**Calculated density and elastic constant C12 for crystals that contain silver**

The table lists 9 crystals that contain silver with their density and elastic constant C12. Every value comes from my PET-OMat-S calculations in UPET 0.3.1.

```
crystal        structure  density (g/cm³)  C12 (GPa)
In2NiAg          Heusler             9.09         63
AgI          zinc blende             5.36         25
MnCuAgSiTe4          I-4             5.43         40
TaCo2Ag           P4/mmm            12.36        126
AgPt3B            P6/mmm            15.68        152
CoCuAg2              R3m             9.53         99
CoNi4AgSn2           R3m             9.46        121
Ag3Pd3Sn2           R-3m            10.15         99
InCu2Ag            F-43m             9.11         97
```

There is a loose tendency for crystals with a higher density to have a higher elastic constant C12 too. One case that goes against this is Ag3Pd3Sn2 and CoNi4AgSn2: Ag3Pd3Sn2 has the higher density of the two (10.15 g/cm³ against 9.46 g/cm³), yet its elastic constant C12 of 99 GPa is lower than the 121 GPa of CoNi4AgSn2.